### Calculated volume per atom, formation energy and maximum atomic spin moment, crystals that contain silver

We calculate volume per atom, formation energy and maximum atomic spin moment for 7 crystals that contain silver with PBE+U, running VASP, and list the results below. The mean atomic mass follows from the formula of each crystal and is no output of the calculations.

| crystal | structure | volume per atom (Å³) | formation energy (eV/atom) | max. spin moment of an atom (μB) | mean atomic mass (u) |
|---|---|---|---|---|---|
| RbGd2Ag3Te5 | Cmcm | 31.7 | -1.073 | 6.9 | 124 |
| V2AgO4 | Pmma | 14.4 | -2.026 | 1.9 | 39 |
| KCoAgO2 | P-1 | 18.4 | -1.028 | 2.9 | 48 |
| Ni2Ag2Si2O7 | Ama2 | 13.1 | -1.872 | 1.8 | 39 |
| V3Ag2SbO8 | C2/m | 12.9 | -1.871 | 1.9 | 44 |
| Cs2NiAgF6 | R-3m | 17.9 | -2.353 | 1.8 | 55 |
| Cr2Ni5Ag5O12 | C2 | 11.2 | -1.012 | 3.0 | 47 |

The maximum atomic spin moment and the formation energy tend to rise together here: a larger maximum atomic spin moment usually comes with a higher formation energy. Compare RbGd2Ag3Te5 with KCoAgO2: the maximum atomic spin moment of RbGd2Ag3Te5 is larger (6.9 μB against 2.9 μB), and still its formation energy is lower, at -1.073 eV/atom against -1.028 eV/atom.